# Calculated distance to the site's neighbours, substitution energy and change in volume per atom of point defects in crystals that contain carbon

This table gives calculated values of the distance to the site's neighbours, substitution energy and change in volume per atom for 10 point defects in crystals that contain carbon, with every calculation done in MACE 0.3.16 at the MACE-MPA-0 level.

```
crystal,crystal structure,defect,mean distance to neighbours (Å),substitution energy (eV),change in volume (%)
LaB4C2,Amm2,"Hf-doped, cell of 28 atoms",2.96,3.016,0.2
Nb2CN,Imm2,"Cl-doped, cell of 32 atoms",2.43,2.548,2.9
Ti2CN,I4_1/amd,"As-doped, cell of 32 atoms",2.35,5.140,4.5
Nb2VCN2,P-6m2,"Bi-doped, cell of 24 atoms",2.34,5.520,6.4
HfTa2C3,I4/mmm,"O-doped, cell of 30 atoms",2.34,-2.849,0.0
Hf2TiCN2,P-3m1,"Zr-doped, cell of 24 atoms",2.30,0.326,0.5
Ta4NbC5,C2/m,"N-doped, cell of 30 atoms",2.28,-0.761,-0.1
Ge3C,R3m,"As-doped, cell of 48 atoms",2.26,0.717,0.4
TaNbC2,C2/m,"V-doped, cell of 32 atoms",2.20,0.185,-1.1
Ti4CN3,P4/mmm,"O-doped, cell of 32 atoms",2.20,-1.687,0.3
```

At 5.520 eV, the substitution energy of Bi-doped Nb2VCN2 is the highest in the table, whereas O-doped HfTa2C3 has the lowest substitution energy, with -2.849 eV. Crystals with a higher substitution energy tend to have a larger change in volume per atom as well, although this is a general tendency and not a strict rule. One exception can be seen when comparing Hf-doped LaB4C2 with Zr-doped Hf2TiCN2. Although Hf-doped LaB4C2 has the higher substitution energy (3.016 eV against 0.326 eV), its change in volume per atom of 0.2 % is smaller than that of Zr-doped Hf2TiCN2, which is 0.5 %. The 3 crystals that contain tantalum have a mean substitution energy of -1.142 eV, compared with 2.226 eV for the rest.

It is assumed that the defects are neutral, and the energies correspond to exchanging atoms with the pure elements.